This table summarises the Fermi velocity, density of states near the Fermi level and maximum atomic spin moment of 13 crystals that contain nitrogen. The values are not measured but were calculated with r2SCAN in VASP. These calculations start from structures that had already been relaxed with PBEsol. Of the quantities listed, only the mean atomic mass is independent of the calculations, since it is fixed by the formula.

```
crystal,mean Fermi velocity (×10⁵ m/s),DOS within 0.2 eV of the Fermi level (states/eV per atom),mean atomic mass (u),max. spin moment of an atom (μB)
AlRuN2 (P-4m2),2.8,0.6,39,0.52
HfVN2 (Imm2),1.8,0.2,64,0.66
Ni2NF (R3m),1.9,0.7,38,0.73
CrFeN2 (P-4m2),3.8,0.5,34,1.83
NbCrN2 (P3m1),3.9,0.4,43,2.04
MnN (wurtzite),4.1,0.5,34,2.22
ZrCrN2 (R-3m),7.1,0.2,43,2.38
TiCrN2 (P4/mmm),6.2,0.3,32,2.60
VCrN2 (P4/mmm),2.7,0.9,33,2.65
CrMoN2 (R-3m),4.8,0.4,44,2.77
CrWN2 (R-3m),5.7,0.4,66,2.83
ZrCrN2 (P4/mmm),6.1,0.3,43,3.04
MnN (rock salt),6.5,0.5,34,3.25
```

MnN (rock salt) stands at the upper end of the range, with a maximum atomic spin moment of 3.25 μB, and AlRuN2 at the lower end, with 0.52 μB. The table shows a broad tendency for the Fermi velocity to follow the maximum atomic spin moment: where the maximum atomic spin moment is larger, the Fermi velocity is usually higher too. CrWN2 departs from this tendency. Its maximum atomic spin moment is larger than that of ZrCrN2 (R-3m) (2.83 μB against 2.38 μB), yet its Fermi velocity is lower (5.7 ×10⁵ m/s against 7.1 ×10⁵ m/s). For TiCrN2 and VCrN2 the maximum atomic spin moment is practically the same (2.60 μB and 2.65 μB), whereas the Fermi velocity is not (6.2 ×10⁵ m/s and 2.7 ×10⁵ m/s).